Mean nearest-neighbour distance, surface energy and work function of films with (111) faces

This table gives calculated mean nearest-neighbour distance, surface energy and work function of 6 films with (111) faces. The calculations were done with PBE in SIESTA.

<table>
<tr><th>crystal</th><th>crystal structure</th><th>film</th><th>mean nearest-neighbour distance (Å)</th><th>surface energy (J/m²)</th><th>work function (eV)</th></tr>
<tr><td>In(111)</td><td>bcc</td><td>6.6 Å</td><td>3.22</td><td>0.370</td><td>3.595</td></tr>
<tr><td>Nb3Sn(111)</td><td>Cu3Au type</td><td>9.6 Å</td><td>2.88</td><td>1.654</td><td>4.218</td></tr>
<tr><td>Al(111)</td><td>fcc</td><td>18.7 Å</td><td>2.85</td><td>0.895</td><td>3.851</td></tr>
<tr><td>CdAu3(111)</td><td>Cu3Au type</td><td>4.9 Å</td><td>2.96</td><td>0.869</td><td>4.606</td></tr>
<tr><td>PdPt3(111)</td><td>Cu3Au type</td><td>6.9 Å</td><td>2.77</td><td>1.729</td><td>5.530</td></tr>
<tr><td>NiAu3(111)</td><td>Cu3Au type</td><td>11.5 Å</td><td>2.80</td><td>1.175</td><td>5.028</td></tr>
</table>

PdPt3(111) has the largest work function in the table (5.530 eV), and In(111) has the smallest work function (3.595 eV). For most crystals, the larger the mean nearest-neighbour distance, the smaller the work function. Compare CdAu3(111) and Al(111). With 2.96 Å, the mean nearest-neighbour distance of CdAu3(111) is larger than the 2.85 Å of Al(111), yet its work function, 4.606 eV, is larger than 3.851 eV.